## Density of states near the Fermi level and substitution energy across lutetium-doped crystals

For 11 lutetium-doped crystals, we calculated the density of states near the Fermi level and substitution energy. The calculations used PBEsol and were carried out in the unnamed plane-wave code.

```
crystal	crystal structure	defect	DOS within 0.4 eV of the Fermi level (states/eV per atom)	substitution energy (eV)
VO2	P4_2/mnm	Lu-doped, cell of 24 atoms	0.46	-1.826
MoN	P6_3/mmc	Lu-doped, cell of 32 atoms	0.40	-1.817
GdCo5	P6/mmm	Lu-doped, cell of 36 atoms	1.46	-0.305
LaBC	I4mm	Lu-doped, cell of 24 atoms	0.34	-0.275
MoP	WC type	Lu-doped, cell of 36 atoms	0.42	0.018
LaInPd2	P6_3/mmc	Lu-doped, cell of 32 atoms	0.53	0.039
ThTiB4	Cmmm	Lu-doped, cell of 24 atoms	0.36	0.207
YAlRu3Si	P-6m2	Lu-doped, cell of 36 atoms	0.92	0.235
YB4	P4/mbm	Lu-doped, cell of 40 atoms	0.12	0.373
Y3Ge5	P-62c	Lu-doped, cell of 32 atoms	0.31	0.374
Ru	hcp	Lu-doped, cell of 36 atoms	0.84	0.883
```

Of all the crystals here, Lu-doped GdCo5 has the highest density of states near the Fermi level, at 1.46 states/eV per atom. Lu-doped YB4 has the lowest, at 0.12 states/eV per atom. In this table, the substitution energy and the density of states near the Fermi level show no clear relation. On average, the density of states near the Fermi level is 0.27 states/eV per atom for the 3 crystals that contain boron. For the rest, it is 0.67 states/eV per atom. The defects carry no charge. Their energies refer to atoms exchanged with the pure elements.